For each of the 8 point defects in crystals that contain titanium below, the defect formation energy and maximum shift of a host atom were calculated with MACE-MPA-0, using MACE 0.3.16.

| crystal | crystal structure | defect | defect formation energy (eV) | max. shift of a host atom (Å) |
|---|---|---|---|---|
| Ti2Mo2CN | I-4m2 | Mo interstitial, cell of 31 atoms | 2.620 | 2.44 |
| Ti3Ta3Al2C4 | P-3m1 | Ti interstitial, cell of 49 atoms | 2.567 | 1.72 |
| TiSi2 | Fddd | B interstitial, cell of 37 atoms | 0.653 | 0.28 |
| TiAl4Cu | Cmmm | Ti-on-Al antisite (site 5 of 5), cell of 24 atoms | 0.839 | 0.28 |
| HfTiO4 | P-42_1m | H interstitial, cell of 25 atoms | -0.502 | 0.25 |
| TiOsP | P-62m | Os vacancy, cell of 26 atoms | 0.903 | 0.19 |
| TiO2 | Fd-3m | Ti vacancy, cell of 23 atoms | 6.706 | 0.08 |
| Ti | fcc | Ti vacancy, cell of 26 atoms | 2.122 | 0.01 |

The highest defect formation energy here belongs to the Ti vacancy in TiO2 (6.706 eV), and the lowest to the H interstitial in HfTiO4 (-0.502 eV). In this table there is no clear relation between the defect formation energy and the maximum shift of a host atom. All defects are taken as neutral. Their energies refer to exchange of atoms with the pure elements.